This table brings together the minimum direct gap, electron affinity and mean nearest-neighbour distance of 10 films with (100) faces. The numbers come from calculations with PBE in GPAW.

```json
[
  {"crystal": "SiO2(100)", "crystal structure": "P2_1", "film": "4.4 Å", "minimum direct gap (eV)": 5.369, "electron affinity (eV)": 2.966, "mean nearest-neighbour distance (Å)": 1.6476},
  {"crystal": "Mg2Ti3O8(100)", "crystal structure": "C2/m", "film": "9.7 Å", "minimum direct gap (eV)": 3.125, "electron affinity (eV)": 3.016, "mean nearest-neighbour distance (Å)": 1.8886},
  {"crystal": "Zn3SO2(100)", "crystal structure": "Imm2", "film": "3.5 Å", "minimum direct gap (eV)": 2.541, "electron affinity (eV)": 3.713, "mean nearest-neighbour distance (Å)": 1.9538},
  {"crystal": "AlInO3(100)", "crystal structure": "C2/m", "film": "12.8 Å", "minimum direct gap (eV)": 2.471, "electron affinity (eV)": 4.221, "mean nearest-neighbour distance (Å)": 1.8664},
  {"crystal": "MgZnTe2(100)", "crystal structure": "Pmn2_1", "film": "6.7 Å", "minimum direct gap (eV)": 2.384, "electron affinity (eV)": 3.252, "mean nearest-neighbour distance (Å)": 2.6613},
  {"crystal": "Ga2BAs3(100)", "crystal structure": "Imm2", "film": "3.8 Å", "minimum direct gap (eV)": 1.665, "electron affinity (eV)": 3.799, "mean nearest-neighbour distance (Å)": 2.1673},
  {"crystal": "LiBeAs(100)", "crystal structure": "P4/nmm", "film": "9.4 Å", "minimum direct gap (eV)": 1.403, "electron affinity (eV)": 3.144, "mean nearest-neighbour distance (Å)": 2.3779},
  {"crystal": "SnO2(100)", "crystal structure": "rutile", "film": "12.0 Å", "minimum direct gap (eV)": 1.377, "electron affinity (eV)": 6.621, "mean nearest-neighbour distance (Å)": 2.0579},
  {"crystal": "AlGaS3(100)", "crystal structure": "C2/m", "film": "7.6 Å", "minimum direct gap (eV)": 1.352, "electron affinity (eV)": 4.715, "mean nearest-neighbour distance (Å)": 2.3189},
  {"crystal": "GaAlAs2(100)", "crystal structure": "C2", "film": "14.2 Å", "minimum direct gap (eV)": 0.892, "electron affinity (eV)": 4.233, "mean nearest-neighbour distance (Å)": 2.4736}
]
```

At the top of the range, the electron affinity of SnO2(100) is largest, at 6.621 eV. At the bottom sits SiO2(100), with 2.966 eV. The electron affinity and the minimum direct gap pull in opposite directions. A larger electron affinity usually means a smaller minimum direct gap. Not every crystal fits, though. AlInO3(100) has an electron affinity of 4.221 eV against 3.144 eV for LiBeAs(100), but its minimum direct gap, at 2.471 eV, is larger than the 1.403 eV of LiBeAs(100). A nearly equal electron affinity, 2.966 eV for SiO2(100) and 3.016 eV for Mg2Ti3O8(100), does not mean a similar minimum direct gap: here it is 5.369 eV against 3.125 eV.